Collected below are 10 films that contain oxygen and their electron affinity and ionisation energy, each value the result of an HSE06@PBE calculation in GPAW. These values rest on structures that had already been relaxed with a different method, PBE.

| crystal | crystal structure | film | electron affinity (eV) | ionisation energy (eV) |
|---|---|---|---|---|
| ZnO(001) | rock salt | 8.7 Å | 4.27 | 6.6 |
| ZrHfO4(001) | P2_1 | 5.3 Å | 1.36 | 5.1 |
| ZrO2(100) | Pca2_1 | 8.0 Å | 2.77 | 8.4 |
| Ge2N2O(010) | Cmc2_1 | 5.8 Å | 4.58 | 7.3 |
| MgZn2O3(010) | Imm2 | 19.6 Å | 4.46 | 7.6 |
| MgZnO2(010) | Cm | 5.0 Å | 3.28 | 7.1 |
| MgBe3O4(010) | Cm | 4.3 Å | 1.90 | 7.1 |
| LiO(11-20) | P6_3/mmc | 4.7 Å | 1.69 | 5.8 |
| HfSnO4(100) | Cmmm | 10.3 Å | 5.87 | 8.5 |
| ZnSnO3(100) | C2/m | 12.6 Å | 5.38 | 7.6 |

Where the ionisation energy is higher, the electron affinity is mostly larger too. The tendency has exceptions, among them ZrO2(100) and Ge2N2O(010). Although the ionisation energy of ZrO2(100) is higher, at 8.4 eV against 7.3 eV, its electron affinity is smaller: 2.77 eV against 4.58 eV. Take ZrO2(100) and HfSnO4(100). Their ionisation energies almost coincide at 8.4 eV and 8.5 eV, but their electron affinities, 2.77 eV and 5.87 eV, are clearly apart. Looking at ionisation energy alone, HfSnO4(100) leads with 8.5 eV, and ZrHfO4(001) trails with 5.1 eV.